# Computed electron affinity, minimum direct gap and ionisation energy for films that contain aluminium

The following table contains calculated values of the electron affinity, minimum direct gap and ionisation energy for 7 films that contain aluminium. The calculations were performed in GPAW 26.7.0 with HSE06@PBE. Structural relaxation was carried out in advance with r2SCAN, not with the method used for the values reported here.

| crystal | crystal structure | film | electron affinity (eV) | minimum direct gap (eV) | ionisation energy (eV) |
|---|---|---|---|---|---|
| Al2O3(100) | C2/m | 11.5 Å | 1.97 | 6.43 | 8.250 |
| AlN(10-10) | wurtzite | 13.6 Å | 2.52 | 4.11 | 6.548 |
| AlInO3(11-20) | R3c | 5.2 Å | 4.48 | 3.11 | 7.591 |
| AlAgO2(010) | Pna2_1 | 10.3 Å | 4.89 | 2.49 | 7.111 |
| AlInSbP(11-20) | R3m | 4.3 Å | 3.38 | 2.44 | 5.685 |
| AlGa2As3(11-20) | P3m1 | 8.0 Å | 3.77 | 2.12 | 5.496 |
| AlIn2Sb3(11-20) | P3m1 | 4.5 Å | 3.55 | 1.88 | 5.221 |

A tendency is apparent: where the minimum direct gap is larger, the ionisation energy is usually higher as well. The tendency is not followed by AlN(10-10) and AlInO3(11-20). Here AlN(10-10) has the larger minimum direct gap, 4.11 eV compared with 3.11 eV, while its ionisation energy of 6.548 eV is lower than the value of 7.591 eV for AlInO3(11-20).